What you see in the table are the density and volume per atom of 15 crystals that contain tin, calculated with MACE-MPA-0+D3(BJ) using MACE 0.3.16. The column with the mean atomic mass needs no calculation at all. You can read it off the formula.

| crystal | structure | density (g/cm³) | mean atomic mass (u) | volume per atom (Å³) |
|---|---|---|---|---|
| ZnSnAs2 | I-42d | 5.48 | 83 | 25.29 |
| GeSnP2 | R3m | 4.19 | 63 | 25.10 |
| SnSeS | P1 | 5.34 | 77 | 23.81 |
| HfSnSe2S2 | Cm | 6.13 | 87 | 23.44 |
| Sn2SeS3 | Pmc2_1 | 4.98 | 69 | 22.95 |
| ZrSi2SnO8 | P3m1 | 2.42 | 33 | 22.51 |
| SnO | Pmn2_1 | 5.90 | 67 | 18.95 |
| MgCd2SnO4 | Pmm2 | 5.66 | 54 | 15.82 |
| Si2SnCO8 | P3 | 2.90 | 26 | 15.03 |
| Ba2TiSnO6 | P4/mmm | 6.58 | 54 | 13.57 |
| SrCaSn2O6 | Fm-3m | 5.70 | 46 | 13.42 |
| Sc2CdSnO6 | P-6m2 | 5.20 | 42 | 13.33 |
| HfSn3O8 | Cmmm | 7.40 | 55 | 12.40 |
| ZrSnO4 | I4_1/a | 6.46 | 46 | 11.74 |
| Zr3SnO8 | I-42m | 6.20 | 43 | 11.62 |

The mean atomic mass and the volume per atom mostly go up together here. Where the mean atomic mass is higher, the volume per atom is usually larger too. HfSn3O8 and ZrSi2SnO8 go against the trend. HfSn3O8 has the higher mean atomic mass of the two (55 u versus 33 u), but its volume per atom of 12.40 Å³ is smaller than the 22.51 Å³ we get for ZrSi2SnO8. Whether all of these crystals can be made is not something these calculations show. Some exist only on paper.